Point defects in crystals that contain niobium and their outward shift of the neighbours and defect formation energy

Each row is one of 6 point defects in crystals that contain niobium. The columns give the outward shift of the neighbours and defect formation energy. These were calculated in VASP 6.6.1 with PBE+D3(BJ).

| crystal | crystal structure | defect | mean outward shift of neighbours (Å) | defect formation energy (eV) |
|---|---|---|---|---|
| NbSnS4 | P3m1 | Nb vacancy, cell of 23 atoms | −0.049 | 4.711 |
| TaNbTe2S2 | P-6m2 | Te-on-Nb antisite, cell of 24 atoms | 0.174 | 4.484 |
| NbWTeSe3 | P3m1 | Se vacancy (site 2 of 3), cell of 23 atoms | 0.167 | 2.701 |
| NbAs2 | I4/mmm | Nb vacancy, cell of 26 atoms | −0.003 | 2.609 |
| NbGaSe2S2 | Pm | S vacancy (2-fold site), cell of 23 atoms | 0.568 | 1.322 |
| Nb2W2SeS7 | P3m1 | W-on-Nb antisite (next to 6 S), cell of 36 atoms | −0.039 | 0.588 |

The largest value of the outward shift of the neighbours is 0.568 Å, for the S vacancy in NbGaSe2S2. The smallest is −0.049 Å, for the Nb vacancy in NbSnS4. Knowing the defect formation energy does not help to predict the outward shift of the neighbours in this set. The defects are neutral. Their energies are for atoms exchanged with the pure elements.